Data for crystals of four elements: formation energy, Debye temperature and Young's modulus

Below are 8 crystals of four elements with their formation energy, Debye temperature and Young's modulus. All values are calculated, with r2SCAN in the unnamed plane-wave code.

| crystal | structure | formation energy (eV/atom) | elastic Debye temperature (K) | Young's modulus (GPa) |
|---|---|---|---|---|
| Cs2GePbI6 | Fm-3m | -1.1887 | 133.32 | 24.9 |
| ZnAg2SnS4 | I-4 | -0.5180 | 223.29 | 46.8 |
| TaGaCd2As4 | Pmm2 | -0.1458 | 194.01 | 49.6 |
| HfSiN2O | P2_1 | -1.9912 | 384.16 | 114.6 |
| Mg2Bi3SbO12 | Cmm2 | -1.5242 | 465.02 | 198.9 |
| Lu6AlGaO12 | R-3 | -3.5680 | 422.15 | 201.3 |
| ScGa2InO6 | P-3m1 | -2.4687 | 575.17 | 229.0 |
| Na2TaNbO6 | P4/mmm | -2.7907 | 654.23 | 294.9 |

The formation energy of TaGaCd2As4, -0.1458 eV/atom, is the highest in the table, and that of Lu6AlGaO12, -3.5680 eV/atom, is the lowest. As a rule, the formation energy falls as the Young's modulus rises in this table, though not in every case. The tendency does not hold for TaGaCd2As4 and Cs2GePbI6. The Young's modulus of TaGaCd2As4 is higher (49.6 GPa against 24.9 GPa), but its formation energy (-0.1458 eV/atom) is higher than that of Cs2GePbI6 (-1.1887 eV/atom). The formation energy of Mg2Bi3SbO12 is -1.5242 eV/atom and that of Lu6AlGaO12 is -3.5680 eV/atom, although the Young's modulus of the two hardly differs (198.9 GPa and 201.3 GPa). A mean formation energy of -2.4686 eV/atom is found for the 5 crystals that contain oxygen, against -0.6175 eV/atom for the remaining ones.